### Table of crystals that contain gallium with mean nearest-neighbour distance, effective hole mass and effective electron mass

Below are 9 crystals that contain gallium. Their mean nearest-neighbour distance, effective hole mass and effective electron mass were calculated with r2SCAN. The program was GPAW.

```
crystal             mean nearest-neighbour distance (Å)  hole mass (mₑ)  electron mass (mₑ)
AlGaS3 (Cc)                                      2.2351           1.404               0.375
GaN (zinc blende)                                1.9658           0.366               0.165
Ga4InAs5 (I-4)                                   2.4774           0.101               0.042
Ga2InP3 (P3m1)                                   2.3957           0.229               0.110
Ga3BAs4 (P-43m)                                  2.2665           0.172               0.219
Ga4InSb5 (I-4)                                   2.6713           0.054               0.021
Al2Ga3InSb6 (P3m1)                               2.6749           0.114               0.040
Ga2HgSe4 (I-4)                                   2.4625           0.302               0.142
AlGaSbP (P3m1)                                   2.4524           0.190               0.206
```

As a rule, a larger effective electron mass goes with a smaller mean nearest-neighbour distance in this table. The tendency does not hold for Ga3BAs4 and GaN. The effective electron mass of Ga3BAs4 is 0.219 mₑ, that of GaN is 0.165 mₑ. The mean nearest-neighbour distance of Ga3BAs4 is 2.2665 Å, that of GaN is 1.9658 Å, so it is larger for Ga3BAs4. Al2Ga3InSb6 has the largest mean nearest-neighbour distance, with 2.6749 Å. GaN has the smallest, with 1.9658 Å.